Films that contain hafnium: calculated band gap and electron affinity

In the table below are the band gap and electron affinity of 13 films that contain hafnium. These values were not taken from elsewhere but calculated by us with PBE in GPAW 26.7.0. We took the crystal structures as relaxed earlier with PBEsol.

```
crystal          crystal structure                    film  band gap (eV)  electron affinity (eV)
ZrHfSe4(100)                 I-4m2                  10.5 Å           0.52                    5.22
Hf3Sn2O10(100)                   –  9 Å, Sn at the surface           0.56                    4.93
HfSnS4(100)                   P2_1                  18.6 Å           0.64                    5.81
HfSiC2(11-20)                  R3m                   9.8 Å           0.79                    2.93
Hf3Se2O4(100)                    –  8 Å, Se at the surface           0.87                    4.79
BaHfS3(11-20)                 P3m1                   8.9 Å           1.82                    2.45
Hf2In2O7(010)                 C2/m                   4.5 Å           2.44                    4.05
Hf2SO3(001)                      –  10 Å, S at the surface           2.52                    4.33
HfTiO4(001)                   P2/c                   5.0 Å           2.74                    3.23
Zr2Hf3O10(100)                   –  9 Å, Zr at the surface           2.96                    2.01
ZrHfO4(010)                   Pmmn                   7.1 Å           3.51                    2.26
BaLaScHfO6(001)                  –  9 Å, Sc at the surface           3.65                    2.17
HfO2(100)                 P4_2/nmc                   7.1 Å           3.75                    1.99
```

In most cases, the crystals whose band gap is larger are those whose electron affinity is smaller. This tendency does not hold everywhere. Hf2SO3(001) has a larger band gap than HfSiC2(11-20) (2.52 eV against 0.79 eV), yet its electron affinity of 4.33 eV is larger than the 2.93 eV of HfSiC2(11-20).

A further exception appears in the comparison of HfTiO4(001) with BaHfS3(11-20), where the larger band gap belongs to HfTiO4(001) (2.74 eV as opposed to 1.82 eV) even though the electron affinity of HfTiO4(001), 3.23 eV, is larger than that of BaHfS3(11-20), 2.45 eV. The largest electron affinity in the table belongs to HfSnS4(100) (5.81 eV), and the smallest to HfO2(100) (1.99 eV).